**Densities of states near the Fermi level computed for crystals of space group R-3m**

The table lists densities of states near the Fermi level for 18 crystals of space group R-3m, calculated with rev-vdW-DF2 in CP2K. Unlike the other columns, the mean atomic mass is taken from the formula.

<table>
<tr><th>crystal</th><th>mean atomic mass (u)</th><th>DOS within 0.2 eV of the Fermi level (states/eV per atom)</th></tr>
<tr><td>Ta2V2WC5</td><td>71</td><td>0.51</td></tr>
<tr><td>Pt</td><td>195</td><td>1.90</td></tr>
<tr><td>Zr2Ti2CN3</td><td>42</td><td>0.34</td></tr>
<tr><td>Zr2PN</td><td>57</td><td>0.28</td></tr>
<tr><td>B2PN</td><td>17</td><td>0.27</td></tr>
<tr><td>Al2Cu5Rh</td><td>59</td><td>0.31</td></tr>
<tr><td>ZrHf4N5</td><td>88</td><td>0.30</td></tr>
<tr><td>TaVC2</td><td>64</td><td>0.41</td></tr>
<tr><td>CaGe2</td><td>62</td><td>0.17</td></tr>
<tr><td>TaS2</td><td>82</td><td>0.49</td></tr>
<tr><td>GeSb2Se4</td><td>90</td><td>0.26</td></tr>
<tr><td>Hf2Si</td><td>128</td><td>0.41</td></tr>
<tr><td>Zr2Si</td><td>70</td><td>0.41</td></tr>
<tr><td>Sn2PN</td><td>71</td><td>0.39</td></tr>
<tr><td>CaHfAs2</td><td>92</td><td>0.14</td></tr>
<tr><td>Al2Cu5Pt</td><td>71</td><td>0.27</td></tr>
<tr><td>Ti2Si</td><td>41</td><td>0.54</td></tr>
<tr><td>TaNbC2</td><td>74</td><td>0.34</td></tr>
</table>

Across the table, density of states near the Fermi level and mean atomic mass vary without a clear relation. At 1.90 states/eV per atom, the density of states near the Fermi level of Pt is the highest density of states near the Fermi level in the table. At 0.14 states/eV per atom, that of CaHfAs2 is the lowest density of states near the Fermi level.